Crystals of space group I4/mcm: band gaps

The table lists the band gaps of 16 crystals of space group I4/mcm, calculated with HSE06 in VASP. The calculations used structures that had previously been relaxed with r2SCAN. The mean atomic mass follows from the formula alone and does not come from the calculations.

```
crystal   band gap (eV)  mean atomic mass (u)
CaTiO3              3.8                 27.19
SrTiO3              3.4                 36.70
Al2Ni               0.0                 37.55
Al2Cu               0.0                 39.17
SrZrO3              5.2                 45.37
SrRuO3              0.0                 47.34
HfCdO3              2.6                 67.78
InS                 0.7                 73.44
Cs3MgBr5            5.1                 91.39
Cs3CoBr5            4.1                 95.24
Cs3CdBr5            4.3                101.18
GaHgSe2             0.0                107.06
GaInTe2             0.2                109.94
InTlSe2             1.2                119.29
GaHgTe2             0.0                131.38
TlAgI2              2.2                141.51
```

The mean band gap is 4.5 eV among the 3 crystals that contain bromine and 1.5 eV among the others. We find no clear link between the band gap and the mean atomic mass in this set.